Elastic constant C13, volume per atom and density for a set of crystals of space group P4mm

We calculated the elastic constant C13, volume per atom and density of 11 crystals of space group P4mm with PET-OMat-S, using UPET 0.3.1. The results are collected in the table. One column, the mean atomic mass, comes from the formula rather than from the calculations.

```
crystal      mean atomic mass (u)  C13 (GPa)  volume per atom (Å³)  density (g/cm³)
CsTi2PC                     54.33         14                  25.0             3.60
CrFe2Ni                     55.59         76                  11.2             8.24
MnCrInCu                    71.33         81                  16.0             7.42
Co3Pd3Sb2                   92.45        112                  14.8            10.38
InCoCu2                     75.21        112                  13.8             9.07
TiCoCu2                     58.47        113                  12.6             7.68
AlCoCu2                     53.25        131                  11.9             7.43
GaCoCu2                     63.94        133                  12.1             8.78
Ni3Au5                     145.12        147                  15.2            15.85
TiTaNbCo9                   71.01        167                  11.8             9.95
Fe5Co6CuPt2                 77.61        169                  12.1            10.67
```

The highest elastic constant C13 in the table belongs to Fe5Co6CuPt2, at 169 GPa. The lowest belongs to CsTi2PC, at 14 GPa. As a rule, the density is higher where the elastic constant C13 is higher, though the rule is not strict.

The tendency does not hold for GaCoCu2 and Co3Pd3Sb2. With 133 GPa against 112 GPa, GaCoCu2 has the higher elastic constant C13, but with 8.78 g/cm³ against 10.38 g/cm³, its density is lower. Likewise, AlCoCu2 does not follow the tendency when set beside InCoCu2. Although AlCoCu2 has a higher elastic constant C13 than InCoCu2 (131 GPa and 112 GPa), its density is lower, at 7.43 g/cm³ against 9.07 g/cm³ for InCoCu2.